## Crystals of space group P4/mmm: basal-plane product of resistivity and mean free path, elastic constant C13 and basal-plane Drude plasma energy

The table lists the basal-plane product of resistivity and mean free path, elastic constant C13 and basal-plane Drude plasma energy of 11 crystals of space group P4/mmm, calculated with r2SCAN in the unnamed code.

```
crystal,basal-plane product of resistivity and mean free path (×10⁻¹⁶ Ω m²),C13 (GPa),basal-plane Drude plasma energy (eV)
HfTiGe2,34.988,42.98,2.6
TiAl2Cu,15.331,87.70,4.4
CaCuO2,12.410,34.24,5.3
CoNiSn2,10.143,113.37,5.0
NbW3,9.919,177.93,7.0
TiAgIr2,8.985,199.30,4.6
TaNbRu2,8.254,181.97,5.8
TaNbW2,6.428,188.21,8.0
HfTiN2,6.362,123.98,7.9
NiW,5.767,215.46,6.9
Cu2RuMo,5.500,179.85,7.1
```

NiW has the highest elastic constant C13 in the table, 215.46 GPa, and CaCuO2 the lowest, 34.24 GPa. A larger basal-plane product of resistivity and mean free path mostly goes with a lower elastic constant C13 in this table. The tendency does not hold for TiAgIr2 and HfTiN2: TiAgIr2 has the larger basal-plane product of resistivity and mean free path, 8.985 ×10⁻¹⁶ Ω m² against 6.362 ×10⁻¹⁶ Ω m², but a higher elastic constant C13, 199.30 GPa against 123.98 GPa. The 3 crystals that contain tungsten have a mean elastic constant C13 of 193.87 GPa. For the others, the mean is 120.42 GPa.